### Crystals of three elements: transverse speed of sound, bulk modulus and mean nearest-neighbour distance

For 13 crystals of three elements we tabulate the transverse speed of sound, bulk modulus and mean nearest-neighbour distance. These are computed results, obtained with SevenNet-0 using SevenNet 0.13.0.

```
crystal   structure  transverse speed of sound (km/s)  bulk modulus (GPa)  mean nearest-neighbour distance (Å)
Sr3LaBi2       Immm                              1.25                24.8                                 3.42
Cd2SeS         R-3m                              1.92                65.9                                 2.80
Ti2AlCu        P3m1                              1.90               110.9                                 2.73
TaNb4Ru5       C2/m                              1.08               207.4                                 2.68
LiCuPt         Imma                              2.02               110.1                                 2.61
Fe2NiPt3       P2/m                              1.83               172.0                                 2.58
AlCo2W       P4/mmm                              2.18               228.9                                 2.52
Ni3IrSi4         Pm                              2.34               175.2                                 2.33
Na3InO2        Pmmm                              2.39                33.1                                 2.29
Ca3MgO4      P4/mmm                              4.62               108.1                                 2.26
ZrMnO3          R3c                              3.34               142.3                                 2.09
Mg4OF6     P4_2/nmc                              3.30                81.7                                 2.02
Te2SO9         Cmmm                              4.69               115.0                                 1.80
```

The highest transverse speed of sound in the table belongs to Te2SO9, at 4.69 km/s, and the lowest to TaNb4Ru5, at 1.08 km/s. The mean nearest-neighbour distance and the transverse speed of sound tend to move in opposite directions: a larger mean nearest-neighbour distance mostly goes with a lower transverse speed of sound. Compare Cd2SeS with TaNb4Ru5. The mean nearest-neighbour distance is 2.80 Å for Cd2SeS and 2.68 Å for TaNb4Ru5, so Cd2SeS has the larger mean nearest-neighbour distance, but its transverse speed of sound is higher: 1.92 km/s against 1.08 km/s.